# Calculated volume per atom, density and formation energy for crystals that contain zinc

Collected here are 8 crystals that contain zinc together with their volume per atom, density and formation energy, as calculated in SIESTA with revPBE.

| crystal | structure | volume per atom (Å³) | density (g/cm³) | formation energy (eV/atom) |
|---|---|---|---|---|
| ZnCd3O4 | Pm-3m | 13.2 | 7.325 | −0.993 |
| Zn5Te4Se | C2/m | 23.5 | 6.475 | −0.242 |
| ZnO | zinc blende | 12.5 | 5.387 | −1.419 |
| YZn2InSi2N6 | P1 | 12.7 | 5.186 | −0.760 |
| ZnS | rock salt | 17.4 | 4.660 | −0.491 |
| Mg5ZnO6 | C2/m | 10.1 | 3.891 | −2.379 |
| ZnSiP2 | Ama2 | 20.1 | 3.203 | −0.223 |
| Na2Zn | I4/mcm | 27.9 | 2.213 | 0.061 |

On the whole, the formation energy is higher where the volume per atom is larger, although the rule is not strict. ZnCd3O4 and YZn2InSi2N6 provide a counterexample. The volume per atom of ZnCd3O4 is larger (13.2 Å³ against 12.7 Å³), but the formation energy of ZnCd3O4 is lower (−0.993 eV/atom against −0.760 eV/atom). The 3 crystals that contain oxygen have a mean volume per atom of 11.9 Å³, against 20.3 Å³ for the others. The volume per atom ranges from 10.1 Å³ for Mg5ZnO6 up to 27.9 Å³ for Na2Zn.